**Films that contain oxygen: net spin moment per atom, band gap, electron affinity and surface energy**

For 6 films that contain oxygen I calculated net spin moment per atom, band gap, electron affinity and surface energy with r2SCAN. The runs were done in the unnamed code, and the results are in the table.

| crystal | crystal structure | film | net moment per atom (μB) | band gap (eV) | electron affinity (eV) | surface energy (J/m²) |
|---|---|---|---|---|---|---|
| MoO2(311) | fluorite | 8.9 Å | 0.7 | 0.831 | 4.059 | 2.1 |
| NbVO4(110) | I4_1md | 9.4 Å | 0.3 | 0.435 | 5.233 | 1.1 |
| Mg4VO5(001) | I4/m | 4.2 Å | 0.3 | 0.279 | 1.648 | 1.1 |
| MgVO3(110) | Cmcm | 18.6 Å | 0.2 | 1.362 | 3.108 | 1.3 |
| Zn2CuAs2O8(001) | P-1 | 6.3 Å | 0.1 | 1.681 | 6.158 | 0.4 |
| Ba2CuP2O8(001) | C2/m | 13.2 Å | 0.1 | 1.398 | 4.044 | 0.4 |

Of all entries, Zn2CuAs2O8(001) has the largest band gap, at 1.681 eV. Mg4VO5(001) has the smallest, at 0.279 eV. As band gap goes up, net spin moment per atom mostly goes down: entries with a larger band gap usually show a smaller net spin moment per atom.

The tendency breaks for MoO2(311) and Mg4VO5(001). Although the band gap of MoO2(311) (0.831 eV) is larger than that of Mg4VO5(001) (0.279 eV), the net spin moment per atom of MoO2(311) (0.7 μB) is larger than that of Mg4VO5(001) (0.3 μB). For the 3 entries that contain vanadium, the average band gap comes to 0.692 eV, and for the remainder to 1.303 eV.